### A table of layer spacing, band gap, energy above the bulk and mean nearest-neighbour distance for sheets that contain indium

What follows is a table of 10 sheets that contain indium with their layer spacing, band gap, energy above the bulk and mean nearest-neighbour distance, each value calculated with LDA in CP2K.

```
crystal        form  layer spacing (Å)  band gap (eV)  energy above the bulk (J/m²)  mean nearest-neighbour distance (Å)
GaInS2     2 layers             7.8274            1.4                          0.18                                 2.41
GaInSe2    4 layers             8.1223            0.5                          0.16                                 2.54
InSbSe3    2 layers             9.1244            0.4                          0.27                                 2.74
In3Te4     2 layers            13.2884            0.0                          0.28                                 2.91
InGeSbTe4  2 layers            13.1923            0.0                          0.33                                 2.92
InTe       3 layers             8.6670            0.7                          0.17                                 2.78
In2TeSe    3 layers             8.4028            0.5                          0.17                                 2.72
InSbTe3    3 layers             9.7734            0.0                          0.33                                 2.96
Ga5InTe6   2 layers             8.3650            0.8                          0.16                                 2.55
InBiSe3    2 layers             9.2334            0.3                          0.23                                 2.75
```

The layer spacing tends to move opposite to the band gap, in the sense that crystals whose band gap is larger mostly have a smaller layer spacing. InTe and GaInSe2 go against the trend. With a band gap of 0.7 eV, InTe lies above GaInSe2 at 0.5 eV, while its layer spacing is larger, at 8.6670 Å against 8.1223 Å. The 3 crystals that contain gallium have a mean band gap of 0.9 eV, while the others average 0.3 eV.